## Calculated density of states near the Fermi level, maximum zone-centre phonon frequency without LO shift and volume per atom for a set of crystals that contain silicon

The following table summarizes calculated density of states near the Fermi level, maximum zone-centre phonon frequency without LO shift and volume per atom for 8 crystals that contain silicon. The calculations employed PBEsol as implemented in GPAW 26.7.0. The mean atomic mass is fixed by the chemical formula and therefore does not depend on the calculations.

```
crystal,structure,DOS within 0.2 eV of the Fermi level (states/eV per atom),"max. phonon at Γ, no LO shift (cm⁻¹)",mean atomic mass (u),volume per atom (Å³)
Al2CuSiN4,P-6m2,0.2,705.15,25.2,9.96
NaSr2SiCl,P4mm,0.3,259.58,52.4,41.96
YRu2Si2,I4/mmm,0.5,403.45,69.4,16.29
TaPtSi,half-Heusler,1.2,247.12,134.7,17.56
Si3Pb,P-4m2,0.1,442.55,72.9,24.13
WSi2,P4/mmm,0.6,481.95,80.0,15.72
HfTaSi2,R-3m,0.5,378.24,103.9,17.62
HfPd2Si2,I4/mmm,0.5,550.04,89.5,15.45
```

The highest maximum zone-centre phonon frequency without LO shift in the table, 705.15 cm⁻¹, belongs to Al2CuSiN4, and the lowest, 247.12 cm⁻¹, to TaPtSi. The data indicate an inverse tendency: where the volume per atom is larger, the maximum zone-centre phonon frequency without LO shift is mostly lower. This tendency is not without exceptions. Although Si3Pb has the larger volume per atom (24.13 Å³ against 17.56 Å³ for TaPtSi), its maximum zone-centre phonon frequency without LO shift of 442.55 cm⁻¹ is higher than that of TaPtSi, 247.12 cm⁻¹.